### Maximum gap near the Fermi level, change in volume per atom and distance to the site's neighbours of point defects in crystals that contain tellurium

Each row gives one of 11 point defects in crystals that contain tellurium, with the maximum gap near the Fermi level, change in volume per atom and distance to the site's neighbours calculated with rVV10 in the unnamed plane-wave code.

| crystal | crystal structure | defect | max. gap near the Fermi level (eV) | change in volume (%) | mean distance to neighbours (Å) |
|---|---|---|---|---|---|
| WTe2 | P6_3/mmc | 5.56% Ti | 0.68 | 0.02 | 2.78 |
| BiTeF | P6_3mc | Sb-doped, cell of 24 atoms | 0.58 | −1.52 | 3.01 |
| WMo3Te6Se2 | Imm2 | Sb-doped, cell of 24 atoms | 0.50 | −0.01 | 2.78 |
| Sb2Te3 | R-3m | Sc-doped, cell of 35 atoms | 0.35 | −0.32 | 2.99 |
| MoTeS | R3m | 8.33% As | 0.34 | −0.08 | 2.58 |
| ScGe2SbTe5 | P3m1 | S-doped, cell of 36 atoms | 0.32 | −1.10 | 2.71 |
| Sb2Te2Se | R-3m | Hf-doped, cell of 35 atoms | 0.30 | 0.31 | 2.85 |
| Ge2Sb2Te5 | P-3m1 | Si-doped, cell of 36 atoms | 0.28 | −1.57 | 3.05 |
| Mo2TeSeS2 | P3m1 | 11.1% I | 0.24 | −0.10 | 2.81 |
| Bi3SbTe5Se | R3m | S-doped, cell of 40 atoms | 0.23 | −0.41 | 2.84 |
| MoTe2 | P6_3/mmc | Hf-doped, cell of 24 atoms | 0.22 | 1.66 | 2.88 |

The distance to the site's neighbours does not follow the maximum gap near the Fermi level in any clear way here. WTe2 with 5.56% Ti has the largest maximum gap near the Fermi level in the table (0.68 eV). The smallest belongs to Hf-doped MoTe2 (0.22 eV).